I calculated the work function and density of states near the Fermi level of 8 films that contain tungsten with AM05, using Quantum ESPRESSO, and collect the results in the table below. I took the crystal structures from earlier relaxations performed with PBE.

```
crystal         crystal structure                    film  work function (eV)  DOS within 0.2 eV of the Fermi level (states/eV per atom)
WP(100)                         –   9 Å, P at the surface                4.91                                                        0.6
W3Mo2Si10(010)               Fmmm                   7.9 Å                4.42                                                        0.6
W3SbP2(100)                     –  9 Å, Sb at the surface                4.67                                                        0.6
WMoSb2(11-20)               P-6m2                   7.1 Å                4.28                                                        0.7
TaW(010)                     Cmmm                  13.8 Å                4.72                                                        0.9
Ta3Nb2W5(100)                   –  8 Å, Nb at the surface                3.80                                                        1.1
Ta3V2W5(100)                    –   8 Å, V at the surface                3.64                                                        1.2
Ti2Ta3W5(100)                   –  8 Å, Ti at the surface                3.65                                                        1.3
```

Although the work function is almost equal for W3SbP2(100) (4.67 eV) and TaW(010) (4.72 eV), the density of states near the Fermi level is 0.6 states/eV per atom for the former and 0.9 states/eV per atom for the latter. As a rule, though not without exception, a crystal with a larger work function has a lower density of states near the Fermi level here. The trend breaks down for TaW(010) relative to W3Mo2Si10(010). Its work function is larger, at 4.72 eV against 4.42 eV, but its density of states near the Fermi level is higher, at 0.9 states/eV per atom against 0.6 states/eV per atom. The mean density of states near the Fermi level is 1.1 states/eV per atom among the 4 crystals that contain tantalum and 0.6 states/eV per atom among those that do not.